Results for crystals of space group R3m that contain carbon: elastic constant C33 and volume per atom

For this report I calculated the elastic constant C33 and volume per atom of 12 crystals of space group R3m that contain carbon with PET-OMAD-S, using UPET, and the results are collected in the table. Not all of these crystals are necessarily possible to make, and calculations like mine cannot show which are. Some exist only on paper.

```
crystal    C33 (GPa)  volume per atom (Å³)
GeSnPb3C3       91.0                 20.38
SiSn3C6        207.7                 13.06
TaSiGeC        212.4                 16.55
ZrNbSiC        252.4                 14.76
HfNbSiC        269.9                 14.52
TiNbSiC        310.0                 13.27
TiWSiC         338.3                 12.73
TaVSiC         340.4                 12.51
Ta2V2SiC3      398.8                 11.23
ScTiCN         433.4                 10.55
TaNb2WC4       443.8                 10.82
Ta3VMoC5       452.2                 10.36
```

Crystals with a higher elastic constant C33 mostly have a smaller volume per atom, though this is a tendency and not a strict rule. For ZrNbSiC and SiSn3C6, the relation is reversed. The elastic constant C33 of ZrNbSiC is higher (252.4 GPa against 207.7 GPa), but its volume per atom is larger (14.76 Å³ against 13.06 Å³). At the top of the range for elastic constant C33 is Ta3VMoC5 with 452.2 GPa, and at the bottom is GeSnPb3C3 with 91.0 GPa. For TiNbSiC 310.0 GPa, ZrNbSiC 252.4 GPa, HfNbSiC 269.9 GPa, where only one element changes down a group, I found that the elastic constant C33 neither increases nor decreases throughout. I split the table into the 3 crystals that contain vanadium and the rest. The first group has a mean elastic constant C33 of 397.1 GPa, the second one of 284.3 GPa.